## Crystals that contain scandium: mean nearest-neighbour distance and band gap

This entry records calculated mean nearest-neighbour distance and band gap for 9 crystals that contain scandium. All values were obtained with PBEsol as implemented in VASP.

| crystal | mean nearest-neighbour distance (Å) | band gap (eV) |
|---|---|---|
| La2ScTl9 (P-3m1) | 3.260 | 0.0 |
| ScAgSn (P-62m) | 2.816 | 0.0 |
| ScGaTl2Se4 (P2/m) | 2.791 | 0.0 |
| ScInS2 (R3m) | 2.694 | 0.0 |
| CsLuScAsC (Pmm2) | 2.599 | 0.5 |
| ScAlGaInAs4 (Pm) | 2.506 | 0.6 |
| YSc2In2N5 (I4/mmm) | 2.244 | 0.4 |
| YSc3In4N8 (P3m1) | 2.128 | 1.0 |
| LaScNb2O8 (Cm) | 1.966 | 2.9 |

Crystals with a larger band gap tend to have a smaller mean nearest-neighbour distance. The tendency does not hold for CsLuScAsC and YSc2In2N5. Although the band gap of CsLuScAsC is larger (0.5 eV, compared with 0.4 eV), its mean nearest-neighbour distance of 2.599 Å is larger than the 2.244 Å of YSc2In2N5.